This table gives calculated band gap and minimum optical phonon frequency for 7 crystals of space group R-3m. The method is PBEsol, and the program is GPAW.

<table>
<tr><th>crystal</th><th>band gap (eV)</th><th>min. optical phonon at Γ (cm⁻¹)</th></tr>
<tr><td>NaIF2</td><td>2.40</td><td>-71</td></tr>
<tr><td>K3Cu3Sb2</td><td>1.16</td><td>-27</td></tr>
<tr><td>InTlS2</td><td>0.35</td><td>46</td></tr>
<tr><td>SiSn</td><td>0.31</td><td>51</td></tr>
<tr><td>BaMgS2</td><td>1.75</td><td>109</td></tr>
<tr><td>SrSi2</td><td>0.00</td><td>128</td></tr>
<tr><td>CaCN2</td><td>3.53</td><td>251</td></tr>
</table>

No clear connection between the minimum optical phonon frequency and the band gap appears among these crystals.

PBEsol usually underestimates band gaps compared with measurement. Negative entries in the table denote imaginary phonon frequencies. Where they occur, the structure is not stable in the form given.